**Molybdenum vacancies: calculated outward shift of the neighbours, density of states near the Fermi level and maximum shift of a host atom**

The outward shift of the neighbours, density of states near the Fermi level and maximum shift of a host atom of 15 molybdenum vacancies were calculated with PBE+D3(BJ), using VASP 6.6.1, and are collected in the table.

```
crystal	crystal structure	defect	mean outward shift of neighbours (Å)	DOS within 0.4 eV of the Fermi level (states/eV per atom)	max. shift of a host atom (Å)
NbWMo2S8	P3m1	Mo vacancy (site 2 of 2), cell of 35 atoms	0.05	0.426	0.093
NbMoS4	P-6m2	Mo vacancy, cell of 23 atoms	0.04	0.713	0.059
NbMoSe2S2	P3m1	Mo vacancy, cell of 23 atoms	0.03	0.578	0.441
TaMoTe2S2	P-6m2	Mo vacancy, cell of 23 atoms	0.04	0.836	0.067
NbMoSe4	P-6m2	Mo vacancy, cell of 23 atoms	-0.07	0.702	0.077
TaMo3S8	Pmm2	Mo vacancy (site 3 of 3), cell of 23 atoms	0.04	0.259	0.095
TiPtMo2S8	P3m1	Mo vacancy (site 2 of 2), cell of 35 atoms	0.08	0.470	0.565
TaMo3Se2S6	P3m1	Mo vacancy (site 3 of 3), cell of 35 atoms	0.11	0.394	0.260
NbMo2SnS8	P-6m2	Mo vacancy, cell of 35 atoms	0.19	0.385	0.469
TaWMo2Se8	Pmm2	Mo vacancy (site 1 of 2), cell of 23 atoms	0.02	0.307	0.087
ZrWMo2S8	Pmm2	Mo vacancy (site 1 of 2), cell of 23 atoms	0.10	0.211	0.665
NbMo3Se8	Pmm2	Mo vacancy (site 3 of 3), cell of 23 atoms	-0.04	0.638	0.049
NbMo3SeS7	P3m1	Mo vacancy (site 1 of 3), cell of 35 atoms	-0.03	0.374	0.180
TiMoSe4	P-6m2	Mo vacancy, cell of 23 atoms	-0.02	0.597	0.031
TaMoSe4	P-6m2	Mo vacancy, −0.75% biaxial strain in the (0001) plane, cell of 23 atoms	-0.03	0.701	0.036
```

In most cases, the density of states near the Fermi level is lower where the maximum shift of a host atom is larger. The Mo vacancy in NbMoSe2S2 and the Mo vacancy in TaWMo2Se8 depart from this tendency. The Mo vacancy in NbMoSe2S2 has the larger maximum shift of a host atom (0.441 Å against 0.087 Å), yet its density of states near the Fermi level (0.578 states/eV per atom) is higher than that of the Mo vacancy in TaWMo2Se8 (0.307 states/eV per atom). The Mo vacancy in TaMoTe2S2 has the highest density of states near the Fermi level in the table (0.836 states/eV per atom), and the Mo vacancy in ZrWMo2S8 the lowest density of states near the Fermi level (0.211 states/eV per atom).